**Calculated maximum gap near the Fermi level and maximum atomic spin moment of point defects in crystals that contain silicon**

This table gives calculated values, not measured ones: the maximum gap near the Fermi level and maximum atomic spin moment of 12 point defects in crystals that contain silicon, obtained with r2SCAN in GPAW.

```json
[
  {"crystal": "Si3N4", "crystal structure": "P31c", "defect": "S-doped, cell of 28 atoms", "max. gap near the Fermi level (eV)": 4.538, "max. spin moment of an atom (μB)": 0.09},
  {"crystal": "Si2Ge3SnN8", "crystal structure": "Pm", "defect": "In-doped, cell of 28 atoms", "max. gap near the Fermi level (eV)": 2.216, "max. spin moment of an atom (μB)": 0.13},
  {"crystal": "SiC", "crystal structure": "R3m", "defect": "C vacancy (site 5 of 5), cell of 69 atoms", "max. gap near the Fermi level (eV)": 1.544, "max. spin moment of an atom (μB)": 0.20},
  {"crystal": "SiN2", "crystal structure": "Pa-3", "defect": "As-doped, cell of 24 atoms", "max. gap near the Fermi level (eV)": 2.099, "max. spin moment of an atom (μB)": 0.21},
  {"crystal": "BaSi6N8", "crystal structure": "Imm2", "defect": "12.5% C", "max. gap near the Fermi level (eV)": 2.369, "max. spin moment of an atom (μB)": 0.21},
  {"crystal": "Si3Ge2SnN8", "crystal structure": "C2", "defect": "In-doped, cell of 28 atoms", "max. gap near the Fermi level (eV)": 1.913, "max. spin moment of an atom (μB)": 0.21},
  {"crystal": "Si5GeN8", "crystal structure": "R-3m", "defect": "C-doped, cell of 28 atoms", "max. gap near the Fermi level (eV)": 1.456, "max. spin moment of an atom (μB)": 0.22},
  {"crystal": "SiGe2Sn3N8", "crystal structure": "Pm", "defect": "6.25% C", "max. gap near the Fermi level (eV)": 1.220, "max. spin moment of an atom (μB)": 0.27},
  {"crystal": "SiS2", "crystal structure": "I-42d", "defect": "25% As", "max. gap near the Fermi level (eV)": 1.060, "max. spin moment of an atom (μB)": 0.31},
  {"crystal": "Si2GeSnO8", "crystal structure": "P1", "defect": "B-doped, cell of 24 atoms", "max. gap near the Fermi level (eV)": 2.904, "max. spin moment of an atom (μB)": 0.37},
  {"crystal": "Si", "crystal structure": "diamond", "defect": "Re-doped, cell of 32 atoms", "max. gap near the Fermi level (eV)": 0.592, "max. spin moment of an atom (μB)": 0.66},
  {"crystal": "SiGe", "crystal structure": "zinc blende", "defect": "Nb-doped, cell of 54 atoms", "max. gap near the Fermi level (eV)": 0.265, "max. spin moment of an atom (μB)": 0.68}
]
```

S-doped Si3N4 marks the lower end of the maximum atomic spin moment values with 0.09 μB, and Nb-doped SiGe the upper end with 0.68 μB. The table shows a tendency for the maximum gap near the Fermi level to decrease as the maximum atomic spin moment increases. Counter to this tendency, the maximum gap near the Fermi level of B-doped Si2GeSnO8 (2.904 eV) is larger than that of the C vacancy in SiC (1.544 eV), even though the maximum atomic spin moment of B-doped Si2GeSnO8 is larger (0.37 μB vs 0.20 μB). Among the 7 crystals that contain nitrogen, the mean maximum atomic spin moment is 0.19 μB, against 0.44 μB for all other entries.